# Films that contain antimony: surface energy, ionisation energy and electron affinity from calculation

Using PBE as implemented in SIESTA 5.4.2, we computed the surface energy, ionisation energy and electron affinity of 18 films that contain antimony, and the table shows them side by side.

| crystal | crystal structure | film | surface energy (J/m²) | ionisation energy (eV) | electron affinity (eV) |
|---|---|---|---|---|---|
| CoSbO4(100) | I-4m2 | 3.9 Å | 0.7 | 5.93 | 5.834 |
| Al3GaSb4(11-20) | R3m | 6.6 Å | 0.6 | 4.69 | 4.606 |
| AlGa2SbAs2(100) | I-4m2 | 6.3 Å | 0.6 | 4.68 | 4.594 |
| Ga3Sb2P(010) | Imm2 | 6.3 Å | 0.5 | 4.72 | 4.571 |
| AlB2SbP2(11-20) | P3m1 | 7.2 Å | 0.8 | 4.77 | 4.398 |
| Al2GaIn2Sb5(11-20) | R3m | 6.8 Å | 0.5 | 4.61 | 4.377 |
| In2SbP(11-20) | R3m | 6.7 Å | 0.4 | 4.76 | 4.298 |
| AlGa2Sb2As(100) | Imm2 | 8.6 Å | 0.5 | 4.57 | 3.986 |
| Al3GaSb2P2(11-20) | R3m | 8.3 Å | 0.5 | 4.90 | 3.953 |
| In3SbP2(11-20) | P3m1 | 8.7 Å | 0.4 | 4.83 | 3.852 |
| Ga2InSb3(010) | Imm2 | 13.5 Å | 0.4 | 4.38 | 3.826 |
| In5Sb4As(100) | I-4m2 | 4.7 Å | 0.3 | 4.71 | 3.788 |
| InSb(110) | zinc blende | 9.4 Å | 0.4 | 4.46 | 3.690 |
| AlGaSbP(11-20) | P3m1 | 4.1 Å | 0.4 | 5.25 | 3.619 |
| Na4VSbAs4(010) | I222 | 14.0 Å | 0.5 | 3.54 | 3.489 |
| AlGaIn3Sb3N2(010) | Cm | 4.0 Å | 0.2 | 4.99 | 3.482 |
| BiSb3Te4Se2(010) | Cm | 4.2 Å | 0.2 | 4.96 | 3.475 |
| NaSbSeS(11-20) | R3m | 4.1 Å | 0.2 | 4.62 | 2.750 |

Knowing the electron affinity of a crystal here says little about its ionisation energy. No other crystal in the table reaches the ionisation energy of CoSbO4(100), 5.93 eV, and none falls below that of Na4VSbAs4(010), 3.54 eV. A mean ionisation energy of 4.38 eV for the 4 crystals that contain arsenic stands against 4.85 eV for all the others.